## Crystals of two elements: Young's modulus, bulk modulus and volume per atom

This table gives 10 crystals of two elements with their Young's modulus, bulk modulus and volume per atom, calculated in LAMMPS 22 Jul 2025 with EAM.

| crystal | Young's modulus (GPa) | bulk modulus (GPa) | volume per atom (Å³) |
|---|---|---|---|
| Co5Cu (Cm) | 175 | 177 | 11.2 |
| Fe4Pt (I4/mmm) | 228 | 210 | 11.7 |
| Fe3Pd5 (Pm) | 147 | 176 | 13.7 |
| TaFe (CsCl type) | 134 | 176 | 13.8 |
| FePd9 (P-6m2) | 139 | 186 | 14.5 |
| AlPd7 (Fm-3m) | 126 | 173 | 14.9 |
| Ag2Pt3 (C2/m) | 168 | 230 | 15.1 |
| WMo7 (P2/m) | 335 | 276 | 15.7 |
| TaW6 (I4/mmm) | 365 | 289 | 16.1 |
| TaW3 (Fm-3m) | 338 | 278 | 16.3 |

Volume per atom is largest for TaW3 (16.3 Å³) and smallest for Co5Cu (11.2 Å³). A larger volume per atom generally goes with a higher bulk modulus here, though not in every case. AlPd7 and Fe4Pt go against this: AlPd7 has the larger volume per atom (14.9 Å³ against 11.7 Å³) but the lower bulk modulus (173 GPa against 210 GPa). With volume per atom at 14.9 Å³ for AlPd7 and 15.1 Å³ for Ag2Pt3, bulk modulus still separates them: 173 GPa and 230 GPa. Mean volume per atom: 16.0 Å³ for the 3 crystals that contain tungsten, 13.6 Å³ for the others.